### Computed values for point defects in crystals that contain indium: distance to the site's neighbours, substitution energy and change in volume per atom

The table lists the distance to the site's neighbours, substitution energy and change in volume per atom of 20 point defects in crystals that contain indium. All values were calculated with PET-OMat-S in UPET 0.3.1.

```
crystal      crystal structure                      defect  mean distance to neighbours (Å)  substitution energy (eV)  change in volume (%)
In                         fcc  Zn-doped, cell of 27 atoms                            3.316                      0.32                  −1.1
InTe                 rock salt  Bi-doped, cell of 32 atoms                            3.167                      0.45                   1.2
InAg                   WC type  Au-doped, cell of 36 atoms                            3.154                     −0.33                   0.0
In2CoAu2                  P3m1  Ga-doped, cell of 30 atoms                            2.868                      0.40                  −0.1
Ga2InBiAs2                P3m1  Sn-doped, cell of 24 atoms                            2.790                     −0.28                  −1.9
InAlSb2                    R3m  Mg-doped, cell of 28 atoms                            2.790                     −0.02                  −0.5
AlIn2Sb3                  P3m1  Ga-doped, cell of 24 atoms                            2.757                      0.02                   0.1
GaInAs2                  P-4m2  Cd-doped, cell of 32 atoms                            2.661                      0.60                   1.0
Al2Ga2InAs5                R3m  Sn-doped, cell of 30 atoms                            2.660                      1.17                   1.5
In7As4P3                    R3  Ge-doped, cell of 28 atoms                            2.632                      1.13                   0.2
Ga5InAs3P3                  Pm  Sn-doped, cell of 24 atoms                            2.603                      1.56                   3.4
InAs               zinc blende  Ag-doped, cell of 32 atoms                            2.589                      1.66                  −0.8
AlGa2In2P5               I-4m2  Ge-doped, cell of 50 atoms                            2.569                      1.39                   0.6
AlInP2                     R3m  Ge-doped, cell of 28 atoms                            2.368                      0.48                  −1.9
Sc5In2N7                  C2/m  Mg-doped, cell of 28 atoms                            2.290                      2.91                  −0.3
InN                   wurtzite  Ag-doped, cell of 36 atoms                            2.265                      3.88                   0.1
GaInP2                      Pm   C-doped, cell of 24 atoms                            2.148                      2.71                  −3.6
AlGaIn2O6                P-6m2  Sn-doped, cell of 30 atoms                            2.141                      0.80                   0.8
GaInO3                P6_3/mmc  Zn-doped, cell of 30 atoms                            2.055                      2.32                   1.0
In2FeS4                 spinel   N-doped, cell of 28 atoms                            1.946                      2.02                  −3.1
```

Of all entries, the substitution energy of Ag-doped InN is highest (3.88 eV). That of Au-doped InAg is lowest (−0.33 eV). When the crystals are compared, a higher substitution energy is usually matched by a smaller distance to the site's neighbours.

Ag-doped InAs is an exception. Its substitution energy is higher than that of Sn-doped AlGaIn2O6 (1.66 eV against 0.80 eV). Yet its distance to the site's neighbours, 2.589 Å, is larger than that of Sn-doped AlGaIn2O6, 2.141 Å. The tendency is likewise broken by Sn-doped Al2Ga2InAs5 and Ge-doped AlInP2. For Sn-doped Al2Ga2InAs5, a substitution energy of 1.17 eV is obtained. For Ge-doped AlInP2, 0.48 eV is obtained. So Sn-doped Al2Ga2InAs5 has the higher substitution energy. Its distance to the site's neighbours of 2.660 Å is still larger than that of Ge-doped AlInP2 (2.368 Å). The defects carry no charge. Energies are stated for exchange of atoms with the pure elements.